### Calculated work function and density of states near the Fermi level for films with (001) faces

Each row of the table is one of 10 films with (001) faces, and the columns give the work function and density of states near the Fermi level. These numbers were not measured but calculated, with r2SCAN+SOC in the unnamed plane-wave code. Before these calculations, the crystal structures had been relaxed with PBE.

| crystal | crystal structure | film | work function (eV) | DOS within 0.2 eV of the Fermi level (states/eV per atom) |
|---|---|---|---|---|
| LiAuPd(001) | – | 12 Å, Li at the surface | 2.67 | 0.30 |
| HfN(001) | rock salt | 4.5 Å | 2.74 | 0.46 |
| TiW2(001) | C2/m | 9.0 Å | 3.26 | 0.90 |
| HfTiN2(001) | Pmmn | 12.5 Å | 3.69 | 0.53 |
| W2Mo5(001) | C2/m | 5.2 Å | 3.70 | 1.16 |
| In2Ni3Bi2(001) | C2/m | 15.7 Å | 3.93 | 0.51 |
| W(001) | bcc | 20.7 Å | 4.10 | 0.58 |
| CoWP(001) | Pnma | 10.1 Å | 4.34 | 0.58 |
| Cu2Sb(001) | P4/nmm | 12.3 Å | 4.66 | 0.37 |
| Au2Pd(001) | – | 12 Å, Au at the surface | 5.18 | 0.41 |

In this table, the density of states near the Fermi level and the work function do not seem to be related in any clear way.